### Maximum atomic spin moments of crystals of three elements

For 7 crystals of three elements, maximum atomic spin moments were calculated with HSE06+D3(BJ), using the unnamed plane-wave code. The table gives the results. These calculations used structures already relaxed with PBEsol. Mean atomic mass is a property of the formula, not a result of these runs.

| crystal | max. spin moment of an atom (μB) | mean atomic mass (u) |
|---|---|---|
| ScTiO3 (R-3c) | 0.642 | 28 |
| NbVO4 (Imm2) | 1.357 | 35 |
| CaRuO3 (Pnma) | 1.175 | 38 |
| Pr2SeO2 (P-3m1) | 1.895 | 79 |
| Ho3YN4 (Pm-3m) | 3.973 | 80 |
| CsVBr3 (P6_3/mmc) | 2.553 | 85 |
| LaHo3N4 (Pm-3m) | 3.982 | 86 |

The table shows a tendency: a larger maximum atomic spin moment goes mostly with a higher mean atomic mass. NbVO4 and CaRuO3 go against this. NbVO4 has the larger maximum atomic spin moment (1.357 μB against 1.175 μB), yet its mean atomic mass is lower: 35 u against 38 u. 3.982 μB for LaHo3N4 is the largest maximum atomic spin moment listed. The smallest is 0.642 μB, for ScTiO3. Of the crystals listed, 4 contain oxygen. For them the maximum atomic spin moment averages 1.267 μB. The remaining crystals average 3.503 μB.